Comparison of Poisson's ratio and formation energy across crystals with the rock-salt structure that contain selenium

Each row gives the calculated Poisson's ratio and formation energy for one of 8 crystals with the rock-salt structure that contain selenium. The calculations used PBEsol, run in VASP.

| crystal | Poisson's ratio | formation energy (eV/atom) |
|---|---|---|
| CaSe | 0.228 | -2.04 |
| PtSe | 0.401 | -0.04 |
| NiSe | 0.367 | -0.18 |
| PdSe | 0.411 | -0.23 |
| HgSe | 0.361 | -0.11 |
| YSe | 0.326 | -1.85 |
| EuSe | 0.216 | -2.09 |
| GeSe | 0.201 | -0.24 |

The formation energy and the Poisson's ratio broadly increase together across the table. Compare HgSe and PdSe. The formation energy is higher for HgSe (-0.11 eV/atom) than for PdSe (-0.23 eV/atom), while the Poisson's ratio is lower for HgSe (0.361) than for PdSe (0.411). The Poisson's ratio ranges from 0.201 for GeSe to 0.411 for PdSe.